# Volume per atom and density across a set of crystals of space group I4/mmm that contain molybdenum

The unnamed code was used with PBEsol to calculate volume per atom and density. The calculations cover 9 crystals of space group I4/mmm that contain molybdenum. The table below gives the results. The column for mean atomic mass does not come from the calculations. It is derived from the formula of each crystal.

| crystal | volume per atom (Å³) | density (g/cm³) | mean atomic mass (u) |
|---|---|---|---|
| MoC2 | 9.03 | 7.4 | 40.0 |
| Al4CuMo | 17.35 | 4.3 | 44.6 |
| MoSi2 | 13.27 | 6.3 | 50.7 |
| MoGe2 | 14.83 | 9.0 | 80.4 |
| VMo2 | 14.47 | 9.3 | 80.9 |
| NbMo2 | 16.00 | 9.9 | 94.9 |
| MoSn2 | 19.11 | 9.7 | 111.1 |
| W2Mo3 | 15.46 | 14.1 | 131.1 |
| MoPb2 | 21.51 | 13.1 | 170.1 |

For MoPb2, the volume per atom is 21.51 Å³. No other crystal in the table reaches this value. At the other end, MoC2 has the smallest volume per atom, 9.03 Å³. As a rule, the mean atomic mass is higher in crystals whose volume per atom is larger.

Al4CuMo and VMo2 are an example of an exception. Although the volume per atom of Al4CuMo is larger, at 17.35 Å³ against 14.47 Å³, its mean atomic mass is lower, at 44.6 u against 80.9 u. Going down the group in the series MoC2 9.03 Å³, MoSi2 13.27 Å³, MoGe2 14.83 Å³, MoSn2 19.11 Å³, MoPb2 21.51 Å³, the volume per atom increases at every step.